Crystals of four elements: formation energy and mean nearest-neighbour distance

For 20 crystals of four elements I computed the formation energy and mean nearest-neighbour distance using MACE-MPA-0 as implemented in MACE. The values are collected below. Mean atomic masses follow from the formulas and are given here only for comparison.

```
crystal      structure  formation energy (eV/atom)  mean atomic mass (u)  mean nearest-neighbour distance (Å)
KIn2PC            P4mm                       0.393                 62.34                               2.5374
NiAg2PtMo4        Pmm2                       0.231                106.66                               2.6964
CrFe3NiPt           Pm                       0.027                 78.88                               2.4726
AlInSbN           P3m1                      -0.070                 69.39                               2.1742
FeNiPdPt        P4/mmm                      -0.107                104.01                               2.6232
Al8In2Sb5P5         Cm                      -0.297                 60.46                               2.4725
Hf3Sn3P5N3         P-6                      -0.311                 77.75                               2.2241
Ni3PdSiGe         Pmma                      -0.387                 63.87                               2.3908
TaNbGa2N4         P3m1                      -0.495                 58.67                               2.1330
Y2Al3BN6          P3m1                      -0.983                 29.47                               1.8794
Hf4BiAsP2        P-6m2                      -1.000                132.48                               2.6450
La2TiCuS6        Fm-3m                      -1.258                 58.16                               2.5468
NaGa2CuO4        P-6m2                      -1.574                 36.25                               1.9780
TaBi2PO8            Cm                      -2.024                 63.16                               1.8818
BaLaBiCl8           C2                      -2.028                 69.89                               2.9005
NdBi2BrO4       P4/mmm                      -2.116                 88.26                               2.4523
KNb2BiO6         I-42m                      -2.212                 52.99                               2.1799
Ca2LaNbO6         Pmm2                      -3.016                 40.80                               2.0627
Y2TaNbO8         P-4m2                      -3.270                 48.30                               2.0385
La2LuAl3O9       P-3m1                      -3.396                 45.18                               2.0307
```

In this set the mean nearest-neighbour distance is smallest for Y2Al3BN6 (1.8794 Å) and largest for BaLaBiCl8 (2.9005 Å). Crystals with a larger mean nearest-neighbour distance mostly have a higher mean atomic mass as well, though not without exceptions. Compare La2TiCuS6 with AlInSbN: the first has the larger mean nearest-neighbour distance (2.5468 Å against 2.1742 Å) and still the lower mean atomic mass (58.16 u against 69.39 u).